This table holds calculated values of the maximum gap near the Fermi level and distance to the site's neighbours for 19 tin-doped crystals. The calculations were done in the unnamed code at the r2SCAN level.

| crystal | crystal structure | defect | max. gap near the Fermi level (eV) | mean distance to neighbours (Å) |
|---|---|---|---|---|
| PbTe | rock salt | Sn-doped, cell of 32 atoms | 0.828 | 3.2246 |
| ScAlGa2O6 | R3 | Sn-doped, cell of 40 atoms | 3.865 | 2.1316 |
| Al3In3Sb5As | Pmm2 | Sn-doped, cell of 24 atoms | 0.239 | 2.7995 |
| Na3VO4 | I-42m | Sn-doped, +2.4% biaxial strain in the (001) plane, cell of 32 atoms | 3.890 | 1.9568 |
| Al3GaInAs5 | R3m | Sn-doped, cell of 40 atoms | 1.007 | 2.6303 |
| AlGa2In3N6 | P3m1 | Sn-doped, cell of 36 atoms | 0.296 | 2.1025 |
| Al3In4Sb7 | Cm | Sn-doped, cell of 42 atoms | 0.654 | 2.7644 |
| SiGe9 | I-4 | Sn-doped, cell of 40 atoms | 0.487 | 2.5911 |
| Pb2SeS | P4/mmm | Sn-doped, cell of 32 atoms | 0.259 | 3.0180 |
| Al6As3P2N | P31m | Sn-doped, cell of 36 atoms | 0.835 | 2.3584 |
| MgGaInO4 | R3m | Sn-doped, cell of 28 atoms | 2.450 | 2.1330 |
| GaSb | zinc blende | Sn-doped, cell of 32 atoms | 0.392 | 2.6136 |
| GaAlN2 | P3m1 | Sn-doped, cell of 32 atoms | 2.542 | 2.1072 |
| Na3InP2O8 | C2/m | Sn-doped, cell of 56 atoms | 2.694 | 1.9315 |
| MgGa2O4 | Imma | Sn-doped, cell of 56 atoms | 2.864 | 2.0354 |
| Zn2Si2As3P | C2 | Sn-doped, cell of 48 atoms | 1.433 | 2.5584 |
| V2O5 | C2/c | Sn-doped, cell of 42 atoms | 1.813 | 2.0069 |
| ZrO2 | P2_1/c | Sn-doped, cell of 24 atoms | 3.970 | 2.1613 |
| Mg2SiO4 | spinel | Sn-doped, cell of 56 atoms | 4.754 | 1.9481 |

There is a general tendency for the distance to the site's neighbours to be smaller in crystals whose maximum gap near the Fermi level is larger. An exception appears with Sn-doped Al3GaInAs5 and Sn-doped AlGa2In3N6. The distance to the site's neighbours of Sn-doped Al3GaInAs5 is larger (2.6303 Å, against 2.1025 Å for Sn-doped AlGa2In3N6), even though Sn-doped Al3GaInAs5 has the larger maximum gap near the Fermi level (1.007 eV, against 0.296 eV). A similar case involves Sn-doped ZrO2 and Sn-doped V2O5. Comparing the two, Sn-doped ZrO2 has the larger maximum gap near the Fermi level at 3.970 eV, whereas Sn-doped V2O5 has 1.813 eV. Even so, the distance to the site's neighbours of Sn-doped ZrO2 is larger than that of Sn-doped V2O5, 2.1613 Å against 2.0069 Å.